# Selected crystals that contain magnesium and their calculated static permittivity, maximum zone-centre phonon frequency without LO shift, density and electronic permittivity

Listed below are 6 crystals that contain magnesium together with their static permittivity, maximum zone-centre phonon frequency without LO shift, density and electronic permittivity. These quantities were computed with PBEsol, and the calculations were run in Quantum ESPRESSO 7.5.

| crystal | structure | static relative permittivity | max. phonon at Γ, no LO shift (cm⁻¹) | density (g/cm³) | electronic relative permittivity |
|---|---|---|---|---|---|
| MgTa2O6 | P4_2/mnm | 30.19 | 879.05 | 7.86 | 5.14 |
| Mg4SiGeO8 | F-43m | 8.37 | 779.36 | 3.96 | 3.26 |
| MgSiN2 | R-3m | 15.64 | 763.42 | 3.96 | 5.20 |
| MgO | wurtzite | 6.18 | 519.27 | 2.82 | 3.06 |
| MgCdTe2 | P-4m2 | 9.56 | 255.83 | 4.81 | 7.03 |
| MgTe | rock salt | 23.16 | 155.92 | 4.90 | 9.12 |

The highest density in the table belongs to MgTa2O6, with 7.86 g/cm³. The lowest density is that of MgO, with 2.82 g/cm³. The table shows a tendency for the density to increase along with the static permittivity, such that crystals with a higher static permittivity mostly have a higher density. A counterexample is provided by MgSiN2 and MgCdTe2. With a static permittivity of 15.64, MgSiN2 exceeds the 9.56 of MgCdTe2 in this respect, yet its density is lower: 3.96 g/cm³, as opposed to 4.81 g/cm³ for MgCdTe2.